For 8 crystals of space group Pmn2_1 that contain chlorine, the lattice parameter b, lattice parameter a and band gap were calculated at the rev-vdW-DF2 level using VASP. The results are collected in the following table.

```
crystal  b (Å)   a (Å)  band gap (eV)
NbNCl     7.19  3.1250            0.0
Tl2NCl    8.81  3.5688            0.6
Ge2NCl   10.04  3.3612            0.8
Ga2PCl   10.12  3.5885            0.0
Al2NCl   10.20  2.9603            1.0
In2NCl   10.40  3.3356            0.8
Ga2NCl   10.40  3.1017            1.7
GeSnPCl  10.51  3.9301            0.9
```

In the series Al2NCl 1.0 eV, Ga2NCl 1.7 eV, In2NCl 0.8 eV, Tl2NCl 0.6 eV, one element moves down a group of the periodic table, but the band gap does not change in one direction throughout. The band gap and the lattice parameter b tend to rise together: where the band gap is larger, the lattice parameter b is usually larger too. Compare Tl2NCl and Ga2PCl: the band gap is 0.6 eV for Tl2NCl and 0.0 eV for Ga2PCl, so Tl2NCl has the larger band gap. Its lattice parameter b, however, is smaller: 8.81 Å against 10.12 Å.